This entry collects band gaps of 9 crystals of space group Imma. We calculated everything with r2SCAN+rVV10, using VASP. The crystal structures were relaxed beforehand with r2SCAN. Mean atomic mass comes straight from the formula, not from the calculations.

\begin{tabular}{lrr}
\hline
crystal & mean atomic mass (u) & band gap (eV) \\
\hline
CaAlIn & 61 & 0.000 \\
SiGe2 & 58 & 0.585 \\
SrZrO3 & 45 & 1.666 \\
WSnTe4 & 135 & 0.000 \\
MgZnO2 & 30 & 2.494 \\
Si2GeN4 & 26 & 2.448 \\
AlCuIr & 94 & 0.000 \\
SrPdPt & 130 & 0.000 \\
AgBiI4 & 137 & 1.250 \\
\hline
\end{tabular}

- A close match in mean atomic mass doesn't mean a close band gap. Compare WSnTe4 (135 u, 0.000 eV) with AgBiI4 (137 u, 1.250 eV).
- There is a general tendency for a higher mean atomic mass to come with a smaller band gap.
- Compare AgBiI4 with CaAlIn: mean atomic mass is 137 u and 61 u, band gap is 1.250 eV and 0.000 eV. So AgBiI4 has the higher mean atomic mass but the larger band gap.